### Computed minimum optical phonon frequency and density for crystals that contain cadmium

Below are 11 crystals that contain cadmium with their minimum optical phonon frequency and density. The values come from calculations with Stillinger-Weber, run in LAMMPS.

| crystal | structure | min. optical phonon at Γ (cm⁻¹) | density (g/cm³) |
|---|---|---|---|
| CdHgS2 | P-4m2 | 102.51 | 6.27 |
| CdHgS2 | R3m | 74.46 | 6.27 |
| ZnCdTeSe | P3m1 | 69.04 | 5.73 |
| Cd2SeS | P6_3mc | 53.33 | 5.32 |
| CdHg2S3 | P3m1 | 49.44 | 6.74 |
| CdHg3Te3Se | Pmm2 | 41.27 | 7.58 |
| CdHg2Te2Se | P3m1 | 36.66 | 7.36 |
| Zn5CdTe3S3 | P3m1 | 33.29 | 5.13 |
| Zn5CdHg2Te8 | Pm | 33.24 | 6.38 |
| Zn5Cd3S8 | P3m1 | 31.78 | 4.43 |
| Cd2Hg2Te3Se | R3m | 30.03 | 6.98 |

CdHgS2 (P-4m2) has the highest minimum optical phonon frequency in the table, 102.51 cm⁻¹. Cd2Hg2Te3Se has the lowest minimum optical phonon frequency, 30.03 cm⁻¹. The density and the minimum optical phonon frequency show no clear relation here.